This table gives calculated band gap and effective electron mass for 6 crystals that contain fluorine. The method is LDA, and the program is CP2K. Before these calculations, all structures were relaxed with a different method, PBE. No calculation enters the mean atomic mass, which is fixed by the formula of each crystal.

| crystal | structure | band gap (eV) | electron mass (mₑ) | mean atomic mass (u) |
|---|---|---|---|---|
| RbK3F4 | Cmmm | 5.467 | 0.51 | 35 |
| RbNa3F4 | Cmmm | 5.116 | 0.87 | 29 |
| ZnF2 | rutile | 3.159 | 0.42 | 34 |
| Na5AgF6 | P2/m | 2.109 | 0.68 | 28 |
| RbKMnF4 | I4mm | 1.314 | 0.48 | 36 |
| K2MgCrF6 | I4/mmm | 0.950 | 2.58 | 27 |

- The mean atomic mass and the effective electron mass tend to move in opposite directions: a higher mean atomic mass usually comes with a smaller effective electron mass.
- Compare RbK3F4 with ZnF2: a higher mean atomic mass for RbK3F4 (35 u against 34 u) comes with a larger effective electron mass (0.51 mₑ against 0.42 mₑ).
- Of all entries, K2MgCrF6 shows the largest effective electron mass and ZnF2 the smallest effective electron mass.